## Crystals of space group Pmc2_1: minimum direct gaps

The following data cover 6 crystals of space group Pmc2_1. Their minimum direct gaps were calculated with PBE0@PBE, using GPAW 26.7.0. The structures used had previously been relaxed with PBEsol. Mean atomic masses are taken from the formulae and do not come from the calculations.

\begin{tabular}{lrr}
\hline
crystal & mean atomic mass (u) & minimum direct gap (eV) \\
\hline
WSnO5 & 55 & 3.288 \\
Zn2SeS & 60 & 3.591 \\
GaAlAs2 & 62 & 2.413 \\
ZnCdSeS & 72 & 2.754 \\
GaAlN2 & 31 & 5.022 \\
MgZnO2 & 30 & 4.613 \\
\hline
\end{tabular}

The mean atomic masses and minimum direct gaps broadly run in opposite directions: crystals with a higher mean atomic mass mostly show a smaller minimum direct gap. Zn2SeS is an exception: its mean atomic mass is higher than that of WSnO5 (60 u against 55 u), yet its minimum direct gap is larger (3.591 eV against 3.288 eV). At 5.022 eV, the minimum direct gap of GaAlN2 is the largest in the table. The minimum direct gap of GaAlAs2, at 2.413 eV, is the smallest.